The table lists the distance to the site's neighbours and maximum gap near the Fermi level of 8 point defects in crystals that contain selenium. All values were calculated with PBE in VASP 6.6.1.

| crystal | crystal structure | defect | mean distance to neighbours (Å) | max. gap near the Fermi level (eV) |
|---|---|---|---|---|
| HfSeS | – | 25% Bi, sheet | 2.80 | 1.317 |
| Pb5Te4Se | Fmmm | Ag-doped, cell of 30 atoms | 3.15 | 0.792 |
| Mg3Zn3SeS5 | P3m1 | 20% P | 2.51 | 0.941 |
| CaCdSeS | Pmm2 | 25% Ga | 2.52 | 1.160 |
| CdSe | wurtzite | In-doped, cell of 36 atoms | 2.72 | 0.414 |
| PbSe | rock salt | Cl-doped, cell of 32 atoms | 3.21 | 0.233 |
| Be4Se3S | P-43m | Br-doped, cell of 32 atoms | 2.49 | 2.584 |
| SnSe2 | – | 4.17% Br, sheet | 2.98 | 0.716 |

- The distance to the site's neighbours and the maximum gap near the Fermi level tend to move in opposite directions. A larger distance to the site's neighbours mostly goes with a smaller maximum gap near the Fermi level.
- HfSeS with 25% Bi is an exception. Its distance to the site's neighbours is larger than that of Mg3Zn3SeS5 with 20% P (2.80 Å against 2.51 Å). But its maximum gap near the Fermi level is larger: 1.317 eV against 0.941 eV.
- Compare also Ag-doped Pb5Te4Se with In-doped CdSe. Ag-doped Pb5Te4Se has the larger distance to the site's neighbours of the two (3.15 Å and 2.72 Å). Even so, the maximum gap near the Fermi level of Ag-doped Pb5Te4Se is larger: 0.792 eV, against 0.414 eV for In-doped CdSe.
- Mg3Zn3SeS5 with 20% P and Br-doped Be4Se3S have nearly the same distance to the site's neighbours, 2.51 Å and 2.49 Å. Their maximum gap near the Fermi level differs clearly: 0.941 eV against 2.584 eV.